# Calculated bulk modulus, Poisson's ratio and Young's modulus of crystals of three elements

Listed below are the bulk modulus, Poisson's ratio and Young's modulus of 14 crystals of three elements, as calculated with WC using SIESTA 5.4.2.

| crystal | bulk modulus (GPa) | Poisson's ratio | Young's modulus (GPa) |
|---|---|---|---|
| ZnCdO2 (Cm) | 134.6 | 0.4354 | 52.2 |
| CdHg3Se4 (P-43m) | 54.5 | 0.4004 | 32.5 |
| InAgS2 (R-3m) | 81.8 | 0.3711 | 63.3 |
| KNbO3 (R3m) | 145.0 | 0.3232 | 153.8 |
| HfWO5 (Pmma) | 208.9 | 0.3204 | 225.1 |
| PtTeS (F-43m) | 48.7 | 0.3087 | 55.9 |
| TaFeSb (half-Heusler) | 194.9 | 0.2848 | 251.8 |
| ZnGeAs2 (I-42d) | 74.3 | 0.2768 | 99.5 |
| Sn2SeO3 (R-3m) | 74.6 | 0.2630 | 106.1 |
| Ga4As3P (P-43m) | 70.6 | 0.2420 | 109.2 |
| Sn2SeS3 (R-3m) | 38.2 | 0.2348 | 60.7 |
| BaSnO3 (cubic perovskite) | 144.2 | 0.2203 | 241.9 |
| LiBeP (P4/nmm) | 65.9 | 0.2095 | 114.8 |
| MgSnN2 (R-3m) | 158.2 | 0.1933 | 291.2 |

The Young's moduli and bulk moduli in the table are broadly correlated: crystals with a higher Young's modulus mostly show a higher bulk modulus. This trend is not followed by LiBeP and ZnCdO2. For LiBeP, the Young's modulus is 114.8 GPa and the bulk modulus is 65.9 GPa, while for ZnCdO2 they are 52.2 GPa and 134.6 GPa. Thus the Young's modulus of LiBeP is higher, but its bulk modulus is lower. Of the crystals listed, HfWO5 has the highest bulk modulus (208.9 GPa) and Sn2SeS3 the lowest bulk modulus (38.2 GPa). The mean bulk modulus amounts to 55.8 GPa for the 3 crystals that contain selenium and to 120.6 GPa for all other crystals in the table.